For 12 crystals of three elements, the formation energy, volume per atom and density were computed with MACE-MPA-0 in MACE. The table shows them. The mean atomic mass column comes from the formula, not from the calculations.

| crystal | structure | formation energy (eV/atom) | mean atomic mass (u) | volume per atom (Å³) | density (g/cm³) |
|---|---|---|---|---|---|
| Mg3ZnO4 | Cm | −2.47 | 25 | 11.388 | 3.7 |
| Zr2HfN3 | I4/mmm | −1.77 | 67 | 12.056 | 9.3 |
| FeNi3Pd2 | P4mm | 0.01 | 74 | 12.734 | 9.7 |
| NaNbO3 | R3m | −2.57 | 33 | 13.124 | 4.1 |
| Ni2PdPt | Cmmm | −0.05 | 105 | 13.289 | 13.1 |
| CoNiPt2 | I4/mmm | −0.10 | 127 | 13.488 | 15.6 |
| GdNbO4 | Cmmm | −3.09 | 52 | 14.069 | 6.2 |
| NaCu4S4 | P-3m1 | −0.38 | 45 | 17.406 | 4.3 |
| MgCuS2 | C2/m | −0.69 | 38 | 17.870 | 3.5 |
| LiHg2Si2 | P4/mbm | 0.23 | 93 | 19.901 | 7.7 |
| AlAgS2 | I-42d | −0.77 | 50 | 21.767 | 3.8 |
| SrAl2Ge2 | P-3m1 | −0.39 | 57 | 23.424 | 4.1 |

As a tendency, a higher mean atomic mass goes with a higher formation energy. Compare Zr2HfN3 with NaCu4S4: mean atomic mass 67 u against 45 u, formation energy −1.77 eV/atom against −0.38 eV/atom. The mean atomic mass of Zr2HfN3 is higher, and still its formation energy is lower. Of the crystals, 3 contain oxygen. Their mean formation energy is −2.71 eV/atom, that of the others −0.43 eV/atom. The formation energy ranges from −3.09 eV/atom for GdNbO4 to 0.23 eV/atom for LiHg2Si2.